For 14 crystals that contain silver, shear modulus, longitudinal speed of sound and density were calculated with SevenNet-0 in SevenNet 0.13.0. The table sums up what came out. Unlike the other columns, mean atomic mass follows from the chemical formula alone.

\begin{tabular}{lrrrrr}
\hline
crystal & structure & shear modulus (GPa) & longitudinal speed of sound (km/s) & mean atomic mass (u) & density (g/cm³) \\
\hline
NaTa2Ag3Sb2O12 & R3 & 72.4 & 5.870 & 57.2 & 7.70 \\
NiAgRu2 & P4mm & 41.0 & 4.748 & 92.2 & 10.84 \\
Cu3AgPt & R3m & 39.2 & 4.100 & 98.7 & 11.56 \\
Co2NiAg & P4mm & 37.6 & 4.384 & 71.1 & 9.44 \\
Zn2GaAgS4 & I-42m & 23.6 & 4.713 & 54.6 & 4.28 \\
Li4CuAgAu2O4 & Fmm2 & 23.1 & 3.644 & 54.8 & 6.92 \\
NiCu4AgSn2 & Pm & 22.9 & 4.026 & 82.3 & 9.15 \\
Al2CuAg & Cm & 18.0 & 4.671 & 56.3 & 6.16 \\
ZnNiAg & P-62m & 17.7 & 3.946 & 77.3 & 8.87 \\
Cd4Ag5 & I4/mmm & 13.1 & 3.105 & 109.9 & 9.37 \\
MgAg & CsCl type & 11.9 & 3.567 & 66.1 & 5.89 \\
In8Ni3Ag & P422 & 9.2 & 2.773 & 100.2 & 8.22 \\
InAg2Au & P3m1 & 9.0 & 2.750 & 131.9 & 11.12 \\
Ag2Te & Cmce & 8.0 & 2.845 & 114.4 & 7.76 \\
\hline
\end{tabular}

The longitudinal speed of sound is highest for NaTa2Ag3Sb2O12, at 5.870 km/s, and lowest for InAg2Au, at 2.750 km/s. In most cases a higher longitudinal speed of sound goes along with a higher shear modulus. The trend breaks for Zn2GaAgS4 and Cu3AgPt. With 4.713 km/s against 4.100 km/s, the longitudinal speed of sound of Zn2GaAgS4 is higher, while its shear modulus of 23.6 GPa is lower than the 39.2 GPa of Cu3AgPt.